Calculated refractive index and elastic constant C44 of crystals of three elements

For this screening we calculated the refractive index and elastic constant C44 of 11 crystals of three elements using PBEsol as implemented in the unnamed code, and the results are collected in the table.

```
crystal           structure  long-wavelength refractive index  C44 (GPa)
SrCa2F6               P-3m1                             1.521         45
RbCdF3     cubic perovskite                             1.575         17
K4I3Cl                Im-3m                             1.790          5
ScAl3O6                 R-3                             1.891         82
Ca5Br8Cl2              P4/n                             1.960         15
ZnSiO3                  R-3                             1.963         26
ZrHfO4                I-4m2                             2.081         21
LiAlS2                I-42d                             2.098         34
HfZnO3                  R-3                             2.185         27
Mg3Te2Se              I-4m2                             2.325         17
MgCdTe2               I-42d                             2.628         18
```

At the top of the range, the elastic constant C44 of ScAl3O6 is highest, at 82 GPa. At the bottom sits K4I3Cl, with 5 GPa. The elastic constant C44 does not follow the refractive index in any obvious way here.